## Comparison of crystals that contain sulfur by calculated band gaps

For 9 crystals that contain sulfur, the band gaps were calculated with SCAN+rVV10 using VASP 6.6.1, and the results are given in the table. The crystal structures had previously been relaxed with HSE06+D3. Unlike the other quantities, the mean atomic mass was not calculated but derived from the formula.

```
crystal     structure  mean atomic mass (u)  band gap (eV)
Bi2Te2S          R-3m                 141.0          0.362
Bi4Te3SeS2         Cm                 136.2          0.369
Bi4TeSe3S2         Cm                 126.5          0.453
Bi2TeSeS         C2/m                 131.3          0.454
Bi2Se2S          R-3m                 121.6          0.523
NbS3              P-1                  47.3          0.559
H15C14SO          P-1                   7.5          0.938
Zr3SeS5            R3                  57.0          1.198
CS2              Pbcn                  25.4          3.392
```

The largest band gap in the table is found for CS2 (3.392 eV), and the smallest band gap for Bi2Te2S (0.362 eV). Across the table, a larger band gap mostly coincides with a lower mean atomic mass. An exception to this tendency is provided by Bi2TeSeS and Bi4TeSe3S2: Bi2TeSeS has the larger band gap of the two (0.454 eV against 0.453 eV), yet its mean atomic mass (131.3 u) is higher than that of Bi4TeSe3S2 (126.5 u). Averaged over the 5 crystals that contain bismuth, the band gap is 0.432 eV. For the other crystals, the average is 1.522 eV.